## Crystals of space group Pna2_1: calculated maximum zone-centre phonon frequency without LO shift, formation energy, lattice parameter b and lattice parameter c

We calculated the maximum zone-centre phonon frequency without LO shift, formation energy, lattice parameter b and lattice parameter c of 8 crystals of space group Pna2_1 with PET-OMat-S in UPET, and the table collects the results.

```
crystal  max. phonon at Γ, no LO shift (cm⁻¹)  formation energy (eV/atom)  b (Å)   c (Å)
MgGeAs2                                   282                     −0.2601   8.47  6.8056
MgSiAs2                                   391                     −0.3022   8.37  6.6733
CdSb2                                     168                      0.0138   6.28  6.3276
CdAs2                                     247                     −0.0620   5.76  5.7087
CdP2                                      449                     −0.1227   5.47  5.2882
MgSiN2                                    933                     −1.2314   6.50  5.0304
TiWC                                      716                     −0.4758   6.04  4.8038
VWC                                       763                     −0.3261   5.96  4.6344
```

Crystals with a higher formation energy mostly have a lower maximum zone-centre phonon frequency without LO shift. CdP2 and MgGeAs2 go against this tendency: CdP2 has the higher formation energy (−0.1227 eV/atom against −0.2601 eV/atom), yet its maximum zone-centre phonon frequency without LO shift, 449 cm⁻¹, is higher than that of MgGeAs2, 282 cm⁻¹. The 3 crystals that contain cadmium have a mean maximum zone-centre phonon frequency without LO shift of 288 cm⁻¹, the others one of 617 cm⁻¹.